This table holds calculated longitudinal speed of sound, elastic constant C44, elastic constant C13 and density for 9 crystals that contain arsenic. The calculations used PET-OMat-S as implemented in UPET 0.3.1.

```
crystal   structure  longitudinal speed of sound (km/s)  C44 (GPa)  C13 (GPa)  density (g/cm³)
In3As2P       I-4m2                                4.16         36      39.21            5.091
CaAs2O6       P-31m                                6.70         42      50.12            4.399
In4As2PN        R3m                                4.16         24      35.58            5.380
Ga2AsP        P-4m2                                5.17         54      45.54            4.569
In3As2N       I-4m2                                4.16         34      49.03            5.775
ZnSiAs2       I-42d                                5.27         58      47.30            4.540
TaAs        WC type                                5.01        174     136.99           12.052
GaInAsP        P3m1                                4.55         27      27.34            4.795
AlTlAsP        P3m1                                4.11         25      30.81            5.433
```

For CaAs2O6 the longitudinal speed of sound is 6.70 km/s, the highest longitudinal speed of sound listed. For AlTlAsP it is 4.11 km/s, the lowest longitudinal speed of sound listed. A higher longitudinal speed of sound mostly goes with a higher elastic constant C44 in this table.

One case against the trend: for CaAs2O6 the longitudinal speed of sound is 6.70 km/s and the elastic constant C44 is 42 GPa, for TaAs the longitudinal speed of sound is 5.01 km/s and the elastic constant C44 is 174 GPa. The higher longitudinal speed of sound here comes with the lower elastic constant C44. GaInAsP and In3As2P also go against the tendency. The longitudinal speed of sound of GaInAsP is higher (4.55 km/s vs. 4.16 km/s), but its elastic constant C44 (27 GPa) is lower than that of In3As2P (36 GPa). Averaged over the 4 crystals that contain indium, the longitudinal speed of sound is 4.26 km/s. Averaged over the others, it is 5.25 km/s.